We start with a table of 10 crystals of space group P4/mbm that contain boron. Its columns show the density, lattice parameter c and mean nearest-neighbour distance, each calculated with the unnamed code at the PBEsol level.

```
crystal,density (g/cm³),c (Å),mean nearest-neighbour distance (Å)
YB2C2,4.5,3.51,1.7459
V3B2,6.0,2.98,2.0747
Cr3B2,6.8,2.85,2.0353
LuB2C2,7.7,3.37,1.7296
Nb3B2,8.0,3.27,2.2178
Mo3B2,9.2,3.12,2.1878
NiPdB,9.7,4.50,2.1164
Mg2CoIr5B2,14.4,2.88,2.2786
Mg2NiIr5B2,14.5,2.89,2.2760
Ta3B2,15.1,3.27,2.2312
```

The mean nearest-neighbour distance and the density tend to rise together in this table, although not without exception. Not every pair follows this. The density of V3B2 (6.0 g/cm³) is lower than that of LuB2C2 (7.7 g/cm³), even though V3B2 has a larger mean nearest-neighbour distance, 2.0747 Å against 1.7296 Å. Comparing Nb3B2 with NiPdB gives another counter-example. Of the two, Nb3B2 has the larger mean nearest-neighbour distance, 2.2178 Å rather than 2.1164 Å, and yet the density of Nb3B2, 8.0 g/cm³, is lower than the 9.7 g/cm³ found for NiPdB. Only one element differs along the series V3B2 2.0747 Å, Nb3B2 2.2178 Å, Ta3B2 2.2312 Å, each time taking the next element down the same group, and each step brings a rise in the mean nearest-neighbour distance. The largest mean nearest-neighbour distance in this table is that of Mg2CoIr5B2, 2.2786 Å, while the smallest is that of LuB2C2, 1.7296 Å.